Crystals that contain tin, calculated transverse speed of sound, elastic constant C44, elastic constant C12 and Poisson's ratio

The table lists the transverse speed of sound, elastic constant C44, elastic constant C12 and Poisson's ratio of 7 crystals that contain tin. All values were calculated with PBEsol in VASP.

| crystal | transverse speed of sound (km/s) | C44 (GPa) | C12 (GPa) | Poisson's ratio |
|---|---|---|---|---|
| CuSn2 (fluorite) | 1.3 | 5.99 | 52.2 | 0.4190 |
| CdSnSb2 (P3m1) | 1.4 | 10.42 | 43.1 | 0.3789 |
| MgSnSe3 (R-3) | 2.0 | 17.76 | 50.5 | 0.3390 |
| VCoSn (half-Heusler) | 2.7 | 46.78 | 106.7 | 0.3371 |
| SnNF (half-Heusler) | 3.4 | 47.83 | 52.9 | 0.2858 |
| Sr2HfSnO6 (P4/m) | 3.7 | 93.17 | 98.3 | 0.2501 |
| FeRu2Sn (Heusler) | 3.0 | 116.60 | 177.2 | 0.3136 |

In most cases, where the elastic constant C44 is higher, the elastic constant C12 is higher. The trend fails for CdSnSb2 against CuSn2. Elastic constant C44: 10.42 GPa and 5.99 GPa. Elastic constant C12: 43.1 GPa and 52.2 GPa. The elastic constant C12 of CdSnSb2 is lower despite the higher elastic constant C44.